Elastic constant C44 and elastic constant C11 of crystals of two elements

The elastic constant C44 and elastic constant C11 given here for 10 crystals of two elements are results of r2SCAN calculations run in GPAW.

| crystal | structure | C44 (GPa) | C11 (GPa) |
|---|---|---|---|
| BiTe | rock salt | 0 | 112 |
| NaPt2 | cubic Laves | 86 | 203 |
| CaTe | zinc blende | 7 | 30 |
| CeB6 | Pm-3m | 83 | 504 |
| MoSi2 | P6_222 | 154 | 436 |
| TiH2 | I4/mmm | 16 | 221 |
| ScB2 | P6/mmm | 186 | 508 |
| CdTe | zinc blende | 20 | 52 |
| SrCl2 | fluorite | 10 | 74 |
| CuCl | zinc blende | 13 | 64 |

Crystals with a higher elastic constant C44 tend to have a higher elastic constant C11. The tendency does not hold for CdTe and BiTe. Although CdTe has a higher elastic constant C44, 20 GPa against 0 GPa, its elastic constant C11 of 52 GPa is lower than the 112 GPa of BiTe. The mean elastic constant C44 is 9 GPa for the 3 crystals that contain tellurium and 78 GPa for the others.